### Calculated surface energy and mean nearest-neighbour distance of films with (110) faces

We look at 10 films with (110) faces in this table. The columns hold the surface energy and mean nearest-neighbour distance. Every value was calculated with UPET 0.3.1 using PET-OMAD-S.

```
crystal        crystal structure    film  surface energy (J/m²)  mean nearest-neighbour distance (Å)
ScN(110)               rock salt   9.6 Å                    2.8                               2.1059
Nb6C5(110)                  C2/m   9.0 Å                    2.8                               2.0861
Sc3Ga2N5(110)             I4/mmm   4.4 Å                    1.1                               2.0925
LuS(110)               rock salt   9.4 Å                    0.7                               2.6140
CoTe2(110)                  Pa-3   8.9 Å                    0.7                               2.4816
In2Au(110)          antifluorite   6.9 Å                    0.7                               2.8157
PdSn4(110)                  Ccce   8.4 Å                    0.6                               2.6801
Li3Cd(110)                 Fm-3m   4.7 Å                    0.6                               2.8379
GaCuTe2(110)               I-42d   6.4 Å                    0.3                               2.5435
MgHgTe2(110)               I-42d  13.7 Å                    0.2                               2.7633
```

The mean surface energy is 0.4 J/m² for the 3 crystals that contain tellurium. It is 1.3 J/m² for the others in the table. A rough rule holds in this set. A higher surface energy tends to come with a smaller mean nearest-neighbour distance. Treat it as a tendency only. The trend does not hold for every pair. Compare In2Au(110) with GaCuTe2(110). The surface energy of In2Au(110) is 0.7 J/m², that of GaCuTe2(110) is 0.3 J/m². But the mean nearest-neighbour distance of In2Au(110) is larger, at 2.8157 Å against 2.5435 Å.